Table of minimum direct gap, ionisation energy and electron affinity for films with (010) faces

For each of the 8 films with (010) faces below, the minimum direct gap, ionisation energy and electron affinity were calculated with LDA, using CP2K 2026.2. Before these calculations, the structures had been relaxed using PBEsol.

| crystal | crystal structure | film | minimum direct gap (eV) | ionisation energy (eV) | electron affinity (eV) |
|---|---|---|---|---|---|
| CaAgSb(010) | Pnma | 4.6 Å | 0.5 | 4.22 | 3.733 |
| CsI3(010) | Pnma | 10.2 Å | 1.7 | 5.81 | 4.132 |
| Al2Ga3Sb4As(010) | Cm | 8.6 Å | 0.9 | 4.88 | 4.180 |
| Al2GaIn3As3P3(010) | Cm | 18.4 Å | 1.1 | 5.29 | 4.267 |
| Ge3SnTe2Se2(010) | Cm | 6.2 Å | 0.7 | 4.86 | 4.311 |
| GaHO2(010) | Pnma | 7.4 Å | 2.5 | 7.01 | 4.524 |
| ZrTiO4(010) | Pc | 5.0 Å | 3.2 | 8.05 | 4.873 |
| TiO2(010) | Pbca | 9.2 Å | 2.5 | 8.20 | 5.692 |

Crystals with a higher ionisation energy generally have a larger minimum direct gap as well, though not without exception. TiO2(010) does not follow this pattern: its ionisation energy is higher than that of ZrTiO4(010) (8.20 eV against 8.05 eV), yet its minimum direct gap is smaller (2.5 eV against 3.2 eV). In terms of minimum direct gap, ZrTiO4(010) comes top with 3.2 eV and CaAgSb(010) bottom with 0.5 eV.